**Computed density of states near the Fermi level, formation energy and mean nearest-neighbour distance of crystals that contain titanium**

We calculate the density of states near the Fermi level, formation energy and mean nearest-neighbour distance of 10 crystals that contain titanium with r2SCAN in VASP and collect the values in the table below. The mean atomic mass does not come from the calculations. It follows from the formula.

```
crystal,structure,DOS within 0.2 eV of the Fermi level (states/eV per atom),formation energy (eV/atom),mean atomic mass (u),mean nearest-neighbour distance (Å)
TiCuPtW,P4mm,0.961,-0.174,122.6,2.65
Ti5Te4,I4/m,0.721,-0.772,83.3,2.80
TiNb2Mo5,Cm,0.656,-0.100,89.2,2.72
TiTaSiC,R3m,0.553,-0.612,67.2,2.29
Ti3NiSi4,Pm,0.547,-0.544,39.3,2.42
TiTa2MoC2,P3m1,0.532,-0.606,88.3,2.16
TiIrO3,R3c,0.513,-1.866,57.6,1.99
TiTaNbN3,Amm2,0.485,-1.426,60.6,2.19
TiTa2V2C5,I4/mmm,0.482,-0.701,57.2,2.10
Ti2Mo2CN3,R3m,0.474,-0.997,42.7,2.11
```

Ti2Mo2CN3 shows the lowest density of states near the Fermi level, 0.474 states/eV per atom, and TiCuPtW the highest, 0.961 states/eV per atom. The table shows a tendency for the mean nearest-neighbour distance to increase with the density of states near the Fermi level. TiIrO3 breaks the pattern relative to Ti2Mo2CN3. Its density of states near the Fermi level is higher (0.513 states/eV per atom against 0.474 states/eV per atom), and still its mean nearest-neighbour distance is smaller (1.99 Å against 2.11 Å). We split the table: the 4 crystals that contain carbon average 0.510 states/eV per atom in density of states near the Fermi level, the others 0.647 states/eV per atom.